Table of maximum zone-centre phonon frequency without LO shift and mean nearest-neighbour distance for crystals of space group P-3m1

EAM calculations in LAMMPS gave the maximum zone-centre phonon frequency without LO shift and mean nearest-neighbour distance listed here for 13 crystals of space group P-3m1.

\begin{tabular}{lrr}
\hline
crystal & max. phonon at Γ, no LO shift (cm⁻¹) & mean nearest-neighbour distance (Å) \\
\hline
TaAl & 219.27 & 2.87 \\
Al5Cu & 283.49 & 2.75 \\
FePt5 & 236.85 & 2.67 \\
Fe3Pd & 249.94 & 2.59 \\
Fe2Pd & 245.42 & 2.57 \\
Fe5Pd & 251.98 & 2.56 \\
Co3Pd2 & 312.02 & 2.55 \\
Co2Pd & 267.64 & 2.54 \\
Ni2Pt & 281.22 & 2.50 \\
Fe3Co2Pd & 286.70 & 2.47 \\
Fe2Ni3 & 414.29 & 2.46 \\
Fe3Co2Ni & 286.42 & 2.45 \\
Fe3Co2Pt & 294.38 & 2.44 \\
\hline
\end{tabular}

On the whole, the mean nearest-neighbour distance is smaller where the maximum zone-centre phonon frequency without LO shift is higher. Al5Cu goes against this: its maximum zone-centre phonon frequency without LO shift is higher than that of Fe2Pd (283.49 cm⁻¹ against 245.42 cm⁻¹), yet its mean nearest-neighbour distance is larger (2.75 Å against 2.57 Å). Co3Pd2 and Fe3Co2Ni are another exception: Co3Pd2 has the higher maximum zone-centre phonon frequency without LO shift (312.02 cm⁻¹ against 286.42 cm⁻¹), but its mean nearest-neighbour distance is larger (2.55 Å against 2.45 Å). With one element replaced by the next in its group, the mean nearest-neighbour distance follows no single direction: Fe3Co2Ni 2.45 Å, Fe3Co2Pd 2.47 Å, Fe3Co2Pt 2.44 Å.